**Calculated formation energy, mean nearest-neighbour distance and density for crystals of space group Pm-3n**

I calculated the formation energy, mean nearest-neighbour distance and density of 11 crystals of space group Pm-3n with MS2, using VASP 6.6.1, and the table lists the results. Unlike the other columns, the mean atomic mass comes from the formula and not from any calculation.

<table>
<tr><th>crystal</th><th>formation energy (eV/atom)</th><th>mean nearest-neighbour distance (Å)</th><th>density (g/cm³)</th><th>mean atomic mass (u)</th></tr>
<tr><td>Nb3In</td><td>-0.05</td><td>2.719</td><td>8.9</td><td>98.38</td></tr>
<tr><td>Ta3Sn</td><td>-0.11</td><td>2.709</td><td>15.1</td><td>165.39</td></tr>
<tr><td>Ta3Ga</td><td>-0.12</td><td>2.640</td><td>15.1</td><td>153.14</td></tr>
<tr><td>Ta3Pd</td><td>-0.17</td><td>2.643</td><td>15.9</td><td>162.32</td></tr>
<tr><td>Ta3Sb</td><td>-0.19</td><td>2.695</td><td>15.4</td><td>166.15</td></tr>
<tr><td>Nb3Ga</td><td>-0.22</td><td>2.659</td><td>8.4</td><td>87.11</td></tr>
<tr><td>V3Ga</td><td>-0.23</td><td>2.441</td><td>6.9</td><td>55.64</td></tr>
<tr><td>Nb3Sn</td><td>-0.28</td><td>2.714</td><td>9.0</td><td>99.36</td></tr>
<tr><td>Ta3Rh</td><td>-0.33</td><td>2.631</td><td>16.1</td><td>161.44</td></tr>
<tr><td>Ta3Pt</td><td>-0.43</td><td>2.641</td><td>18.2</td><td>184.48</td></tr>
<tr><td>Ta3Ir</td><td>-0.48</td><td>2.630</td><td>18.3</td><td>183.77</td></tr>
</table>

The highest density in the table belongs to Ta3Ir (18.3 g/cm³), the lowest to V3Ga (6.9 g/cm³). On the whole, the density is higher where the mean atomic mass is higher. The density of Ta3Sn is lower than that of Ta3Rh (15.1 g/cm³ against 16.1 g/cm³), even though Ta3Sn has the higher mean atomic mass (165.39 u against 161.44 u). Density is mean atomic mass over volume per atom. The volume per atom of Ta3Sn is 18.2 Å³, that of Ta3Rh is 16.7 Å³, and this difference more than makes up for the heavier atoms of Ta3Sn. In the series V3Ga 6.9 g/cm³, Nb3Ga 8.4 g/cm³, Ta3Ga 15.1 g/cm³ a single element is replaced by the next one down its group each time, and each replacement raises the density.